## Table of longitudinal speed of sound, mean nearest-neighbour distance and formation energy for crystals of two elements

The unnamed code was used with HSE06 to calculate the longitudinal speed of sound, mean nearest-neighbour distance and formation energy of the 10 crystals of two elements tabulated below.

```
crystal             longitudinal speed of sound (km/s)  mean nearest-neighbour distance (Å)  formation energy (eV/atom)
TiNi3 (Cu3Au type)                                 6.5                                 2.52                     −0.4077
NiSi2 (fluorite)                                   6.9                                 2.33                     −0.3533
RuSn2 (I4/mcm)                                     5.0                                 2.77                     −0.1994
AuSi (NiAs type)                                   3.7                                 2.63                      0.2401
TaNb5 (F-43m)                                      5.2                                 2.85                      0.0892
ZnSe (R3m)                                         4.4                                 2.47                     −0.8714
AuPb (NiAs type)                                   2.6                                 2.90                     −0.0761
CoMo2 (I4/mcm)                                     6.7                                 2.47                      0.3528
NbO2 (C2/m)                                        7.2                                 1.92                     −2.6084
MoP (NiAs type)                                    7.9                                 2.44                     −0.6872
```

At 7.9 km/s, the longitudinal speed of sound of MoP is the highest in the table, whereas that of AuPb, at 2.6 km/s, is the lowest. As a rule, though not without exception, a higher longitudinal speed of sound is accompanied by a smaller mean nearest-neighbour distance in this set. TaNb5 and AuSi go against this tendency. The longitudinal speed of sound of TaNb5 is higher (5.2 km/s compared with 3.7 km/s), but its mean nearest-neighbour distance, at 2.85 Å, is larger than the 2.63 Å of AuSi.